For 10 elemental crystals, bulk modulus and shear modulus were calculated with PBE+D3 using CP2K 2026.2 and are tabulated below.

| crystal | structure | bulk modulus (GPa) | shear modulus (GPa) |
|---|---|---|---|
| Al | fcc | 84.3 | 36.6 |
| Te | P4/mmm | 56.9 | 10.3 |
| As | Pm-3m | 81.0 | 41.9 |
| As | C2/m | 81.0 | 40.3 |
| Sn | I4/mmm | 47.5 | 8.1 |
| Te | P3_121 | 31.0 | 20.8 |
| In | I4/mmm | 39.0 | 5.2 |
| Se | P3_121 | 19.5 | 14.4 |
| Cu | fcc | 164.5 | 63.9 |
| Ge | diamond | 57.8 | 44.7 |

Cu has the highest shear modulus (63.9 GPa), In the lowest shear modulus (5.2 GPa). Crystals with a higher shear modulus mostly have a higher bulk modulus. Ge is an exception: its shear modulus is higher than that of Al (44.7 GPa against 36.6 GPa), yet its bulk modulus is lower (57.8 GPa against 84.3 GPa). Another exception: Te (P3_121) exceeds Te (P4/mmm) in shear modulus (20.8 GPa against 10.3 GPa), while its bulk modulus of 31.0 GPa is lower than the 56.9 GPa of Te (P4/mmm).